Calculated minimum direct gaps for crystals that contain oxygen

Here are 12 crystals that contain oxygen with their minimum direct gaps. The values come from PBEsol calculations run in FLEUR MaX-R8.1. The atomic positions and cells were relaxed with PBE first, and the calculations here were run on those structures. Mean atomic mass is just worked out from the formula, so it isn't a computed result like the other columns.

| crystal | structure | mean atomic mass (u) | minimum direct gap (eV) |
|---|---|---|---|
| InAu7O4 | C2/m | 129.8 | 0.6 |
| Sr2ZrPbO6 | C2/m | 57.0 | 2.0 |
| In2O3 | Pbcn | 55.5 | 0.7 |
| LaGaO3 | R-3c | 51.3 | 3.4 |
| ScTaO4 | P2/c | 48.3 | 4.0 |
| ZrSnO4 | Cmmm | 45.7 | 1.9 |
| Ga2CdO4 | spinel | 45.1 | 1.6 |
| GeO2 | P4_2/mnm | 34.9 | 1.2 |
| ZrTiO4 | I-4m2 | 33.8 | 2.5 |
| AlGaO3 | R-3c | 28.9 | 2.8 |
| Ti2N2O | Cmc2_1 | 27.9 | 2.1 |
| KLi6BiO6 | R-3m | 27.6 | 1.5 |

ScTaO4 has the largest minimum direct gap in the table (4.0 eV), and InAu7O4 has the smallest minimum direct gap (0.6 eV). In this set, knowing the mean atomic mass doesn't tell you much about the minimum direct gap.